## Computed effective hole mass, effective electron mass, mean nearest-neighbour distance and density for crystals that contain boron

The values below are calculated with LDA in CP2K and cover the effective hole mass, effective electron mass, mean nearest-neighbour distance and density of 15 crystals that contain boron.

\begin{tabular}{lrrrr}
\hline
crystal & hole mass (mₑ) & electron mass (mₑ) & mean nearest-neighbour distance (Å) & density (g/cm³) \\
\hline
AlB5N6 (P-62m) & 0.87 & 0.93 & 1.48 & 2.5 \\
YScB2O6 (R-3) & 1.53 & 1.44 & 1.54 & 4.0 \\
InB2N3 (P6\_3/mcm) & 1.02 & 0.33 & 1.55 & 4.2 \\
Al2GaBN4 (Pm) & 0.71 & 0.38 & 1.72 & 4.3 \\
AlGa2BN4 (R3m) & 0.56 & 0.40 & 1.76 & 5.0 \\
B4P3N (P-43m) & 0.27 & 0.43 & 1.77 & 3.2 \\
Al2GaBN4 (Pmm2) & 0.73 & 0.40 & 1.79 & 4.3 \\
Al2In2BN5 (R3m) & 0.56 & 0.22 & 1.82 & 5.4 \\
ScIn2BN4 (P3m1) & 0.71 & 0.16 & 1.91 & 5.6 \\
BP (wurtzite) & 0.37 & 0.33 & 1.94 & 3.1 \\
B3AsP2 (Cm) & 0.35 & 0.33 & 1.95 & 3.9 \\
ScBSe3 (R-3c) & 0.37 & 0.69 & 2.08 & 4.6 \\
B4Sb3P (P-43m) & 0.33 & 0.31 & 2.09 & 5.8 \\
AlGa2BAs4 (Cm) & 0.15 & 0.33 & 2.25 & 5.0 \\
Al2GaB2As5 (Imm2) & 0.24 & 0.36 & 2.27 & 4.7 \\
\hline
\end{tabular}

The data show a broad trend in which the effective hole mass is smaller where the mean nearest-neighbour distance is larger. Compared with B4P3N, BP has a larger mean nearest-neighbour distance (1.94 Å against 1.77 Å) but a larger effective hole mass (0.37 mₑ against 0.27 mₑ), contrary to the trend. With 2.27 Å, Al2GaB2As5 tops the table in mean nearest-neighbour distance, and AlB5N6 comes last with 1.48 Å.